The table below lists the elastic constant C12 and density of 12 crystals of three elements, all calculated with MACE-MPA-0 in MACE.

```
crystal    structure  C12 (GPa)  density (g/cm³)
Fe2Ni3Pt3       P4mm      171.4            13.70
Nb2CuRu       P4/mmm      115.0             9.24
GaNi3Hg2      P4/mmm      107.1            12.18
MnZnTe2        P-3m1       41.4             6.35
VMoN2           R-3m      197.8             7.70
CaGe2Sn2       P-3m1       50.8             5.22
BaCaO2         P-6m2       70.8             4.88
MnPdSi         P-62m       88.2             7.50
LiTaO3           R3c       48.1             7.21
LaCeH6          R-3m       41.6             5.73
Y2PBr3        P4/mmm       26.8             4.07
ScGe4Sn3       Pm-3m       28.2             6.06
```

The highest elastic constant C12 we found belongs to VMoN2, at 197.8 GPa. The lowest belongs to Y2PBr3, at 26.8 GPa. When we compare the elastic constant C12 with the density, we see that a higher elastic constant C12 usually comes with a higher density. BaCaO2 and MnZnTe2 depart from this pattern. The elastic constant C12 is higher for BaCaO2 (70.8 GPa) than for MnZnTe2 (41.4 GPa), yet the density of BaCaO2, at 4.88 g/cm³, is lower than the 6.35 g/cm³ found for MnZnTe2.